I ran PBEsol calculations in the unnamed plane-wave code for 6 crystals of space group C2/m. The table gives their formation energy, transverse speed of sound and band gap. The mean atomic mass is simply taken from the composition.

```
crystal    formation energy (eV/atom)  mean atomic mass (u)  transverse speed of sound (km/s)  band gap (eV)
TaAg5                            0.18                   120                              1.96            0.0
Al5Cu                           -0.03                    33                              3.13            0.0
Ni2Pt2W                         -0.25                   138                              2.57            0.0
Ti3TaMn4                        -0.30                    68                              3.23            0.0
VMoSi4                          -0.57                    43                              5.38            0.0
Rb2CuAuO2                       -0.88                    77                              1.21            1.1
```

VMoSi4 has the highest transverse speed of sound in the table, at 5.38 km/s. Rb2CuAuO2 has the lowest, at 1.21 km/s. Crystals with a higher transverse speed of sound mostly have a smaller band gap. It is a tendency, not a strict rule.